### Calculated outward shift of the neighbours and maximum shift of a host atom of point defects in crystals that contain tin

This section collects the outward shift of the neighbours and maximum shift of a host atom of 14 point defects in crystals that contain tin. Every value was obtained from r2SCAN calculations carried out in the unnamed plane-wave code.

| crystal | crystal structure | defect | mean outward shift of neighbours (Å) | max. shift of a host atom (Å) |
|---|---|---|---|---|
| CuAu5Sn6 | P-3m1 | Sn vacancy (site 1 of 3), cell of 35 atoms | -0.011 | 0.100 |
| In2SnTe | I-42d | Sn-on-Te antisite, cell of 32 atoms | -0.084 | 0.136 |
| GeSn4Te5 | R-3m | Sn-on-Te antisite (site 1 of 3), cell of 30 atoms | -0.155 | 0.160 |
| Ge5SnN8 | Pm | N vacancy (site 5 of 8), cell of 27 atoms | -0.111 | 0.164 |
| Si2Ge3Sn | P3m1 | Sn-on-Si antisite (site 2 of 2), cell of 24 atoms | 0.148 | 0.168 |
| SiSn | Imm2 | Si-on-Sn antisite (site 2 of 3), cell of 30 atoms | -0.186 | 0.200 |
| SnO2 | Pbcn | Sn vacancy, cell of 47 atoms | 0.037 | 0.210 |
| Cd2SnO4 | Pbam | Sn vacancy, cell of 27 atoms | 0.226 | 0.245 |
| Si3SnC4 | P-43m | Si-on-C antisite, cell of 64 atoms | 0.249 | 0.263 |
| Sn3Se5S | – | Se vacancy (site 2 of 5), sheet, cell of 26 atoms | 0.191 | 0.309 |
| Y4Sn3 | I-43d | Y vacancy, cell of 27 atoms | -0.055 | 0.341 |
| Mg2SnPbSe4 | Pmm2 | Se vacancy (site 3 of 4), cell of 31 atoms | -0.051 | 0.369 |
| Si7Sn3 | R3m | Sn vacancy (site 3 of 3), cell of 29 atoms | -0.610 | 0.741 |
| Si5Ge3SnC3 | Cm | Si vacancy (site 1 of 5), cell of 23 atoms | 0.173 | 0.780 |

Among all entries, the largest maximum shift of a host atom is found for the Si vacancy in Si5Ge3SnC3 and the smallest maximum shift of a host atom for the Sn vacancy in CuAu5Sn6, with values of 0.780 Å and 0.100 Å respectively. The maximum shift of a host atom and the outward shift of the neighbours do not appear to be related in any consistent way for these crystals. Taking the 5 crystals that contain silicon as one group, their mean maximum shift of a host atom comes to 0.430 Å, against 0.226 Å for all other crystals in the table.